# Computed work function, density of states near the Fermi level and surface energy for films with (110) faces

The following table contains calculated values of the work function, density of states near the Fermi level and surface energy for 8 films with (110) faces. The calculations were performed in VASP with PBEsol.

| crystal | crystal structure | film | work function (eV) | DOS within 0.2 eV of the Fermi level (states/eV per atom) | surface energy (J/m²) |
|---|---|---|---|---|---|
| CoNi2Pd2(110) | I4mm | 3.7 Å | 5.0 | 1.52 | 2.169 |
| TiTaAl2(110) | Pmmm | 4.6 Å | 4.7 | 1.26 | 2.002 |
| Co(110) | fcc | 11.0 Å | 4.5 | 1.19 | 2.888 |
| TiCu2AgW(110) | I4mm | 7.7 Å | 4.3 | 0.95 | 1.962 |
| CoAg(110) | P4/nmm | 3.9 Å | 4.7 | 0.93 | 1.696 |
| SnSb(110) | rock salt | 17.2 Å | 4.4 | 0.53 | 0.497 |
| NiPtSiGe(110) | P4mm | 7.1 Å | 5.0 | 0.36 | 0.821 |
| Th3B2C3(110) | P2/m | 5.2 Å | 2.4 | 0.33 | 1.156 |

The surface energy ranges from 0.497 J/m² for SnSb(110) to 2.888 J/m² for Co(110). As a rule, though not without exceptions, the crystals with the higher density of states near the Fermi level are also those with the higher surface energy. The tendency is not followed by SnSb(110) and Th3B2C3(110). Here SnSb(110) has the higher density of states near the Fermi level, 0.53 states/eV per atom compared with 0.33 states/eV per atom, while its surface energy of 0.497 J/m² is lower than the value of 1.156 J/m² for Th3B2C3(110). For the 3 crystals in the table that contain cobalt, the mean surface energy amounts to 2.251 J/m². The remaining crystals average 1.288 J/m².